## Computed elastic constant C13, shear modulus and elastic constant C33 for crystals that contain iron

Calculated elastic constant C13, shear modulus and elastic constant C33 for 12 crystals that contain iron follow. Method: SevenNet-l3i5, program: SevenNet 0.13.0.

| crystal | C13 (GPa) | shear modulus (GPa) | C33 (GPa) |
|---|---|---|---|
| Fe3Pd2 (P4/mmm) | 181.7 | 49.83 | 288 |
| MnFeW4B4 (P4/m) | 285.5 | 105.87 | 433 |
| NdFeCoGe2 (I-4m2) | 95.0 | 48.67 | 151 |
| MnFe2Ni9 (P-3m1) | 109.9 | 79.71 | 327 |
| FePd (R-3m) | 154.2 | 37.00 | 198 |
| MnFeNi6 (P4/mmm) | 145.5 | 77.85 | 229 |
| TaMnFe4 (P-6m2) | 84.6 | 75.83 | 263 |
| FeGe2 (P4/mmm) | 116.8 | 23.04 | 273 |
| CrFeCo6Si8 (R3) | 135.8 | 75.05 | 320 |
| FeCoNi2 (R-3m) | 26.1 | 90.74 | 368 |
| MnFeNi3Pt3 (P-4m2) | 216.2 | 72.19 | 315 |
| FeCu2MoSb2 (P4mm) | 88.8 | 19.47 | 214 |

- Elastic constant C33 and shear modulus tend to rise together: where elastic constant C33 is higher, shear modulus is usually higher.
- Fe3Pd2 and MnFeNi6 break the pattern. Elastic constant C33: 288 GPa for Fe3Pd2, 229 GPa for MnFeNi6. Shear modulus: 49.83 GPa for Fe3Pd2, 77.85 GPa for MnFeNi6, so the shear modulus of Fe3Pd2 is lower.
- FeGe2 is also an exception: it has the higher elastic constant C33 (273 GPa against 151 GPa for NdFeCoGe2), yet its shear modulus is lower, at 23.04 GPa against 48.67 GPa.
- Shear modulus ranges from 19.47 GPa for FeCu2MoSb2 to 105.87 GPa for MnFeW4B4.